The maximum atomic spin moment and degree of spin polarisation near the Fermi level of 7 crystals that contain vanadium were calculated with PBE, using VASP 6.6.1, and are collected in the table. The crystal structures had previously been relaxed with PBE+D3(BJ).

| crystal | max. spin moment of an atom (μB) | degree of spin polarisation (%) |
|---|---|---|
| VSn2S6 (P-3m1) | 1.18 | 86 |
| ZrVS4 (P-6m2) | 0.81 | 52 |
| VMoSeS3 (P3m1) | 0.72 | 46 |
| VWSeS3 (P3m1) | 0.72 | 45 |
| VBiTe4 (P-6m2) | 0.85 | 27 |
| VBiS4 (P-6m2) | 0.84 | 19 |
| VBiSe4 (P-6m2) | 1.04 | 9 |

VSn2S6 has the highest degree of spin polarisation near the Fermi level in the table (86 %) and VBiSe4 the lowest (9 %). No consistent trend connects the maximum atomic spin moment with the degree of spin polarisation near the Fermi level in the table. Splitting the table, the 3 crystals that contain bismuth average 18 % in degree of spin polarisation near the Fermi level, while the others average 57 %. The series VBiS4 19 %, VBiSe4 9 %, VBiTe4 27 % varies one element down a group, yet the degree of spin polarisation near the Fermi level shows no steady trend.